# Films with (001) faces: ionisation energy and band gap

Here are ionisation energy and band gap for 8 films with (001) faces. The calculations used TPSS and were carried out in VASP 6.6.1. Before these calculations, all structures had been relaxed with PBE.

| crystal | crystal structure | film | ionisation energy (eV) | band gap (eV) |
|---|---|---|---|---|
| KF(001) | rock salt | 13.5 Å | 6.0 | 5.360 |
| LaNbO4(001) | I4_1/a | 8.8 Å | 6.9 | 3.971 |
| ZrO2(001) | I4_1/amd | 16.2 Å | 5.9 | 3.229 |
| TiO2(001) | rutile | 7.4 Å | 5.6 | 1.611 |
| TaAlO4(001) | C2/m | 18.6 Å | 6.9 | 3.845 |
| MgTi2O5(001) | Cmcm | 10.1 Å | 6.1 | 2.316 |
| MgF2(001) | rutile | 10.8 Å | 7.9 | 6.344 |
| ScInN2(001) | – | 9 Å, In at the surface | 3.9 | 0.402 |

The ionisation energy ranges from 3.9 eV for ScInN2(001) to 7.9 eV for MgF2(001). Where the band gap is larger, the ionisation energy is usually higher too. KF(001) and TaAlO4(001) run against this tendency. The band gap of KF(001) is larger, at 5.360 eV against 3.845 eV. Yet its ionisation energy is lower, at 6.0 eV against 6.9 eV.